# Sheets that contain phosphorus: band gap, layer spacing and energy above the bulk

The band gap, layer spacing and energy above the bulk of 6 sheets that contain phosphorus are shown below. They were computed with the unnamed code at the r2SCAN+rVV10 level.

| crystal | form | band gap (eV) | layer spacing (Å) | energy above the bulk (J/m²) |
|---|---|---|---|---|
| VCrP2Se8 | 2 layers | 0.33 | 6.47 | 0.29 |
| AgBP2S6 | 2 layers | 1.43 | 6.41 | 0.24 |
| AgBiP2Se6 | 2 layers | 1.78 | 6.75 | 0.28 |
| WPI | 3 layers | 0.00 | 6.36 | 1.07 |
| MnPS3 | 2 layers | 0.80 | 6.51 | 0.27 |
| BP | 2 layers | 0.63 | 3.69 | 0.33 |

Most crystals with a higher energy above the bulk show a smaller band gap. AgBiP2Se6 and AgBP2S6 are an exception. AgBiP2Se6 has the higher energy above the bulk (0.28 J/m² against 0.24 J/m²). Yet its band gap is larger, at 1.78 eV against 1.43 eV. AgBiP2Se6 has the largest band gap in the table (1.78 eV). The smallest belongs to WPI (0.00 eV).